**Ionisation energy and minimum direct gap calculated for films with (100) faces**

The following table gives the ionisation energy and minimum direct gap of 6 films with (100) faces, as calculated in the unnamed code with HSE06+D3(BJ). The structures used here come from an earlier relaxation with PBEsol.

| crystal | crystal structure | film | ionisation energy (eV) | minimum direct gap (eV) |
|---|---|---|---|---|
| Sc4InN5(100) | C2/m | 18.4 Å | 3.633 | 1.11 |
| Sc5AlN6(100) | C2/m | 19.9 Å | 3.850 | 1.05 |
| Zr4P4C(100) | I4/mmm | 4.6 Å | 4.570 | 1.16 |
| TiCdCu2S4(100) | I-42m | 13.6 Å | 6.944 | 1.52 |
| BiVO4(100) | P4/nbm | 11.2 Å | 7.793 | 2.80 |
| ZrTiO4(100) | Pmn2_1 | 5.8 Å | 8.631 | 5.80 |

The minimum direct gap ranges from 1.05 eV for Sc5AlN6(100) to 5.80 eV for ZrTiO4(100). The ionisation energy and the minimum direct gap mostly move in the same direction. A crystal with a higher ionisation energy usually also has a larger minimum direct gap. Comparing Sc5AlN6(100) with Sc4InN5(100) shows an exception. The ionisation energy of Sc5AlN6(100) is higher (3.850 eV against 3.633 eV), while its minimum direct gap is smaller (1.05 eV against 1.11 eV).